Calculated mean nearest-neighbour distance, elastic constant C13 and Young's modulus of crystals of space group P31m

This step of the workflow collects the mean nearest-neighbour distance, elastic constant C13 and Young's modulus of 6 crystals of space group P31m, each calculated with r2SCAN using VASP.

\begin{tabular}{lrrr}
\hline
crystal & mean nearest-neighbour distance (Å) & C13 (GPa) & Young's modulus (GPa) \\
\hline
Al6AsN5 & 1.9363 & 87.77 & 263.04 \\
GaIn5N6 & 2.0729 & 92.79 & 166.99 \\
ScIn5N6 & 2.1391 & 98.00 & 142.75 \\
In6AsN5 & 2.2011 & 76.26 & 127.96 \\
Cd6TeS5 & 2.5693 & 41.46 & 44.41 \\
Hg6TeS5 & 2.5933 & 39.84 & 38.77 \\
\hline
\end{tabular}

The two ends of the mean nearest-neighbour distance column are Hg6TeS5, whose value of 2.5933 Å is the largest, and Al6AsN5, whose value of 1.9363 Å is the smallest. Without exception, the crystal in first place by Young's modulus is in last place by mean nearest-neighbour distance, and so on down the list.